We report the mean nearest-neighbour distance and density of 13 crystals of two elements, calculated at the r2SCAN+rVV10 level with the unnamed code. Mean atomic mass is derived from composition, not from the calculations.

```
crystal   structure  mean nearest-neighbour distance (Å)  density (g/cm³)  mean atomic mass (u)
HfPt      CsCl type                                2.862            17.19                 186.8
FePt3    Cu3Au type                                2.740            18.30                 160.3
CoRe3      P6_3/mmc                                2.653            19.12                 154.4
SbTe          P-3m1                                3.017             6.41                 124.7
HgS       rock salt                                2.742             9.37                 116.3
CdS            Cmcm                                2.664             5.56                  72.2
Cu7Rh         Fm-3m                                2.547             9.74                  68.5
SnC         WC type                                2.433             7.60                  65.4
CdO       rock salt                                2.344             8.28                  64.2
Ti3Ga      P6_3/mmc                                2.771             5.53                  53.3
MoO3           Pnma                                1.755             4.83                  36.0
CuF2           Pbca                                1.906             5.30                  33.8
Sc2O3        Pna2_1                                2.008             3.75                  27.6
```

Among all entries, SbTe has the largest mean nearest-neighbour distance at 3.017 Å, while MoO3 has the smallest at 1.755 Å. Where the mean atomic mass is higher, the mean nearest-neighbour distance is usually larger too. For CoRe3 and Ti3Ga, the trend is reversed: 154.4 u against 53.3 u in mean atomic mass, but 2.653 Å against 2.771 Å in mean nearest-neighbour distance, so the mean nearest-neighbour distance of CoRe3 is smaller. An additional deviation involves FePt3 and SbTe. Despite a higher mean atomic mass of 160.3 u against 124.7 u for SbTe, FePt3 has a mean nearest-neighbour distance of 2.740 Å, which is smaller than the value of 3.017 Å for SbTe.